We report the surface energy, density of states near the Fermi level and work function of 11 films with (001) faces that contain tin. The values were obtained from PBE calculations in VASP.

```
crystal,crystal structure,film,surface energy (J/m²),DOS within 0.2 eV of the Fermi level (states/eV per atom),work function (eV)
SnTeS(001),F-43m,16.9 Å,0.2,0.28,5.2
Ni3Sn2(001),Pnma,4.1 Å,1.1,0.96,4.5
CuAuSn(001),I4/mmm,13.0 Å,0.6,0.34,4.5
Ni3CuSn2(001),Immm,12.8 Å,0.8,0.75,4.4
CuAuSn2(001),Pnnm,8.7 Å,0.7,0.38,4.4
CuAgSn(001),I4/mmm,19.2 Å,0.4,0.33,4.3
AuSn4(001),Ccce,9.8 Å,0.4,0.47,4.3
Cd2Ni3Sn2(001),C2/m,9.8 Å,0.8,0.71,4.3
Ti3Sn(001),Cmcm,9.5 Å,1.5,1.43,4.2
Sn(001),I4_1/amd,12.1 Å,0.4,0.54,4.0
BaSn(001),Cmcm,4.7 Å,0.5,1.27,2.6
```

On the whole, the density of states near the Fermi level and the surface energy rise together, with a higher density of states near the Fermi level mostly matching a higher surface energy. The tendency does not hold for Sn(001) and CuAuSn(001). Although Sn(001) has a higher density of states near the Fermi level, 0.54 states/eV per atom compared with 0.34 states/eV per atom, its surface energy of 0.4 J/m² is lower than the 0.6 J/m² of CuAuSn(001). The comparison of BaSn(001) with Cd2Ni3Sn2(001) also departs from the tendency. The density of states near the Fermi level is 1.27 states/eV per atom for BaSn(001) and 0.71 states/eV per atom for Cd2Ni3Sn2(001), so it is higher for BaSn(001). The surface energy of BaSn(001), 0.5 J/m², is nonetheless lower than the 0.8 J/m² obtained for Cd2Ni3Sn2(001). Of all crystals listed, Ti3Sn(001) has the highest surface energy (1.5 J/m²), while SnTeS(001) has the lowest surface energy (0.2 J/m²).